**Films with (100) faces: band gap, ionisation energy and electron affinity**

This entry gives band gap, ionisation energy and electron affinity for 10 films with (100) faces. The values come from r2SCAN+rVV10 calculations in VASP. Before these calculations, all structures had been relaxed with PBE.

| crystal | crystal structure | film | band gap (eV) | ionisation energy (eV) | electron affinity (eV) |
|---|---|---|---|---|---|
| SnO2(100) | – | 7 Å, O at the surface | 1.92 | 8.4 | 6.472 |
| Sr2MgB2O6(100) | C2/m | 12.0 Å | 3.90 | 4.7 | 0.784 |
| KMgSb(100) | P4/nmm | 19.4 Å | 1.43 | 3.8 | 2.402 |
| Cs2Se3(100) | Cmc2_1 | 16.2 Å | 1.08 | 4.6 | 3.506 |
| SnSiO4(100) | – | 9 Å, O at the surface | 2.37 | 7.8 | 5.432 |
| YScN2(100) | – | 8 Å, Y at the surface | 0.18 | 2.9 | 2.704 |
| In3SbP2(100) | Imm2 | 8.7 Å | 1.33 | 5.2 | 3.901 |
| HfSnO4(100) | C2/m | 10.5 Å | 2.09 | 6.3 | 4.170 |
| TiO2(100) | – | 9 Å, O at the surface | 2.79 | 8.1 | 5.298 |
| GaBP2(100) | P-4m2 | 15.8 Å | 0.30 | 4.9 | 4.649 |

The highest ionisation energy is that of SnO2(100), at 8.4 eV. The lowest ionisation energy is that of YScN2(100), at 2.9 eV. The electron affinity follows the ionisation energy in most cases. A higher ionisation energy tends to mean a larger electron affinity. Compare Sr2MgB2O6(100) with YScN2(100). Sr2MgB2O6(100) has the higher ionisation energy (4.7 eV against 2.9 eV), but its electron affinity is smaller (0.784 eV against 2.704 eV). The mean ionisation energy is 7.1 eV over the 5 crystals that contain oxygen. Over the others it is 4.3 eV.